Calculated density and volume per atom of crystals of space group Pm

The table below lists the density and volume per atom of 16 crystals of space group Pm, as calculated with PBE+D3(BJ) in VASP.

```
crystal,density (g/cm³),volume per atom (Å³)
ZnCd2SnO4,6.51,15.1
VPtSe3S,7.45,19.1
Nb2SeS3,5.20,19.2
TiPtSe2S2,6.63,19.4
PtSnSeS3,6.51,20.8
Ti4Te2Se5S,5.51,21.9
NbW3Te5Se3,9.14,23.0
W2Sn2Se7S,6.60,25.0
HfSnTeS3,5.77,25.0
Ga3InSe4,5.20,25.6
ZrHf3Te3Se5,7.47,26.0
GaSb3Te4Se2,6.47,28.3
HfSnTe2Se2,6.90,28.5
ScBiSb2Te3Se3,6.45,28.8
InSb3Te5Se,6.57,30.2
AlIn3Sb3As,5.32,31.7
```

A similar density does not guarantee a similar volume per atom. For ZnCd2SnO4 and GaSb3Te4Se2, the density is 6.51 g/cm³ and 6.47 g/cm³, but the volume per atom is 15.1 Å³ and 28.3 Å³. No clear relation between the density and the volume per atom can be seen in this table. The density follows from two quantities: the mean atomic mass, in u, and the volume per atom, in Å³. Their quotient, multiplied by 1.6605, gives the density in g/cm³. A mean density of 5.70 g/cm³ is obtained for the 3 crystals that contain indium, and one of 6.66 g/cm³ for the rest.